Mean nearest-neighbour distance, formation energy, density and minimum optical phonon frequency of crystals that contain zirconium

This section reports calculated mean nearest-neighbour distance, formation energy, density and minimum optical phonon frequency for 17 crystals that contain zirconium. All values come from PBE+D3(BJ) calculations carried out in VASP 6.6.1.

| crystal | structure | mean nearest-neighbour distance (Å) | formation energy (eV/atom) | density (g/cm³) | min. optical phonon at Γ (cm⁻¹) |
|---|---|---|---|---|---|
| ZrMo2O8 | P-3m1 | 1.7916 | −2.403 | 3.85 | 34 |
| ZrTiCl8 | P2 | 2.3260 | −1.784 | 2.68 | 45 |
| CeZrS2O2 | R3m | 2.3622 | −2.543 | 5.01 | 89 |
| ZrPtP2Cl2 | Pm | 2.3895 | −0.882 | 5.58 | −58 |
| ZrSnCl8 | P2 | 2.3985 | −1.468 | 2.98 | 42 |
| ZrAg2WS4 | P3m1 | 2.4649 | −0.710 | 7.07 | −30 |
| ZrMoS4 | P-6m2 | 2.4842 | −1.149 | 4.52 | 27 |
| ZrHfS4 | P2/m | 2.5390 | −1.678 | 5.09 | 64 |
| ZrSn4S10 | P-3m1 | 2.5767 | −0.756 | 4.39 | 13 |
| ZrHfSe2S2 | Pm | 2.5785 | −1.507 | 5.88 | 65 |
| ZrSeS | C2/m | 2.5891 | −1.498 | 4.84 | 66 |
| Zr3Se4S2 | C2/m | 2.6114 | −1.447 | 5.11 | 65 |
| Zr3HfSe6S2 | Pm | 2.6119 | −1.422 | 5.77 | 28 |
| ZrHfSe4 | C2/m | 2.6691 | −1.339 | 6.67 | 59 |
| Zr2Hf3Se10 | P-3m1 | 2.6742 | −1.338 | 6.87 | 15 |
| Zr2I3Br3 | Pm | 2.7716 | −1.438 | 4.93 | 43 |
| ZrZnI6 | R3 | 2.8458 | −1.063 | 5.26 | 31 |

Taken as a whole, the table suggests that a lower minimum optical phonon frequency usually accompanies a higher formation energy. An exception is Zr3Se4S2 compared with ZrMo2O8: although the formation energy of Zr3Se4S2 is higher (−1.447 eV/atom against −2.403 eV/atom), its minimum optical phonon frequency is higher (65 cm⁻¹ against 34 cm⁻¹). The phonon frequencies are tabulated with imaginary modes given a negative sign. A structure with one or more of these is not stable in this form.